Overview of films with (010) faces that contain boron with calculated surface energy and work function

The table lists the surface energy and work function of 7 films with (010) faces that contain boron, calculated with PBEsol in Quantum ESPRESSO 7.5.

| crystal | crystal structure | film | surface energy (J/m²) | work function (eV) |
|---|---|---|---|---|
| ScVB2(010) | P2_1/m | 6.1 Å | 2.9 | 3.655 |
| Al2BAs3(010) | Imm2 | 5.7 Å | 1.1 | 4.554 |
| Ta3B4(010) | Immm | 4.9 Å | 4.1 | 4.612 |
| FeNiB2(010) | Amm2 | 5.7 Å | 3.3 | 4.820 |
| Co2W2BP(010) | Pmn2_1 | 11.7 Å | 3.0 | 5.041 |
| CoB(010) | Pnma | 9.1 Å | 3.5 | 5.438 |
| CrB4(010) | Pnnm | 10.9 Å | 4.5 | 5.951 |

In general, the surface energy rises with the work function, although not in every case. Counter to this tendency, the surface energy of Co2W2BP(010) (3.0 J/m²) is lower than that of Ta3B4(010) (4.1 J/m²), even though the work function of Co2W2BP(010) is larger (5.041 eV vs 4.612 eV). For Al2BAs3(010) and Ta3B4(010), the surface energy differs clearly (1.1 J/m² and 4.1 J/m²), although the work function is nearly the same (4.554 eV and 4.612 eV).